The table below gives the lattice parameter a and maximum atomic spin moment of 7 crystals of space group Imma that contain fluorine. All values come from PBE+U calculations carried out in VASP.

| crystal | a (Å) | max. spin moment of an atom (μB) |
|---|---|---|
| NiHg2F4 | 6.17 | 1.83 |
| KMgCrF6 | 7.23 | 2.91 |
| KMnCoF6 | 7.27 | 3.88 |
| CsScFeF6 | 7.51 | 3.78 |
| CsVMnF6 | 7.62 | 4.67 |
| Li2ScMnF7 | 7.78 | 4.67 |
| CdFeAg2F7 | 7.81 | 4.42 |

A larger maximum atomic spin moment tends to go with a larger lattice parameter a in this table. Compare CsVMnF6 with CdFeAg2F7. The maximum atomic spin moment of CsVMnF6 is larger (4.67 μB against 4.42 μB), while its lattice parameter a is smaller (7.62 Å against 7.81 Å). The 3 crystals that contain manganese have a mean maximum atomic spin moment of 4.41 μB, the others one of 3.23 μB.